Formation energy and mean nearest-neighbour distance for a set of crystals that contain tantalum

In the table below, 14 crystals that contain tantalum are listed together with their formation energy and mean nearest-neighbour distance, which were calculated with PBEsol using Quantum ESPRESSO 7.5.

\begin{tabular}{lrrr}
\hline
crystal & structure & formation energy (eV/atom) & mean nearest-neighbour distance (Å) \\
\hline
TaW7 & P-4m2 & 0.061 & 2.60 \\
TaAlS4 & I4\_1md & -0.881 & 2.36 \\
Ta6WGe7 & C2/m & 0.003 & 2.61 \\
Ta2W2Mo & Cm & -0.095 & 2.74 \\
Zr3Ta2C5 & P-6m2 & -0.204 & 2.29 \\
TiTaCo6 & P-6m2 & -0.234 & 2.44 \\
Ta2MoN3 & P3 & -1.067 & 2.05 \\
NaTaN2 & R-3m & -1.025 & 2.20 \\
ScTaAl2 & Pmn2\_1 & -0.164 & 2.63 \\
TaNb3O8 & Cmmm & -2.635 & 2.01 \\
Ta7Co6 & R-3m & -0.267 & 2.52 \\
Zr2TaC2N & P3m1 & -1.140 & 2.25 \\
Ta5NbC3N3 & Amm2 & -0.812 & 2.10 \\
Zr2Ta3NbN3 & Cm & -1.206 & 2.16 \\
\hline
\end{tabular}

Crystals with a larger mean nearest-neighbour distance mostly have a higher formation energy as well. This does not hold for Zr2TaC2N and Ta5NbC3N3. The mean nearest-neighbour distance of Zr2TaC2N is larger (2.25 Å against 2.10 Å), but its formation energy is lower (−1.140 eV/atom against −0.812 eV/atom). Of the crystals listed, Ta2W2Mo has the largest mean nearest-neighbour distance, at 2.74 Å, and TaNb3O8 the smallest, at 2.01 Å.